# Table of maximum instantaneous d-shell moment, Sommerfeld coefficient and quasiparticle mass enhancement for crystals that contain ruthenium

The maximum instantaneous d-shell moment, Sommerfeld coefficient and quasiparticle mass enhancement of 8 crystals that contain ruthenium were calculated with PBEsol+DMFT. The program was w2dynamics. The results are in the table. The atomic positions and cells had already been relaxed with r2SCAN. DMFT describes the paramagnet at 600 K.

| crystal | max. instantaneous moment of a d shell (μB) | Sommerfeld coefficient γ (mJ/(K²·mol of atoms)) | mass enhancement |
|---|---|---|---|
| RuSi (CsCl type) | 1.400 | 0.258 | 1.06 |
| Al3Ru3W2 (P-6m2) | 1.517 | 1.787 | 1.10 |
| IrRu (C2/m) | 1.579 | 2.326 | 1.11 |
| IrRu3 (P6_3/mmc) | 1.579 | 2.082 | 1.15 |
| TaInRu2 (Heusler) | 1.461 | 0.204 | 1.15 |
| Ba2TiRuO6 (P4/mmm) | 1.776 | 2.331 | 2.12 |
| RuSiO4 (Cmmm) | 1.741 | 4.643 | 2.14 |
| Co3Ni3Ru (R3m) | 1.688 | 13.407 | 2.23 |

There is a trend. A larger maximum instantaneous d-shell moment tends to go with a larger Sommerfeld coefficient. Compare Ba2TiRuO6 and Co3Ni3Ru. The maximum instantaneous d-shell moment is larger for Ba2TiRuO6, 1.776 μB against 1.688 μB. Still, the Sommerfeld coefficient of Ba2TiRuO6 is smaller, 2.331 mJ/(K²·mol of atoms) against 13.407 mJ/(K²·mol of atoms). Of all the crystals, Ba2TiRuO6 has the largest maximum instantaneous d-shell moment. It is 1.776 μB. At the other end stands RuSi, with 1.400 μB.